Below are the maximum atomic spin moment and formation energy of 7 crystals that contain strontium. They were calculated with PBE. The program was GPAW. The mean atomic mass is not a result of the calculations. It follows from the formula of each crystal.

```
crystal       structure  mean atomic mass (u)  max. spin moment of an atom (μB)  formation energy (eV/atom)
BaSrMgReO6        F-43m                 53.15                              0.71                       -2.44
BaSrV2S6          P-6m2                 51.92                              0.84                       -1.33
Sr2HfRuO6        P4/mbm                 55.08                              1.40                       -2.54
Sr2TaVO6         P4/mmm                 50.31                              1.65                       -2.84
BaSr2CdFe2O6         Cm                 52.72                              2.89                       -1.82
Sr3Fe2CuO6       P4/mmm                 44.51                              2.98                       -1.83
Ba2SrCdFe2O6       C2/m                 56.86                              3.01                       -1.79
```

The formation energy ranges from -2.84 eV/atom for Sr2TaVO6 to -1.33 eV/atom for BaSrV2S6. The formation energy does not follow the maximum atomic spin moment in any clear way here.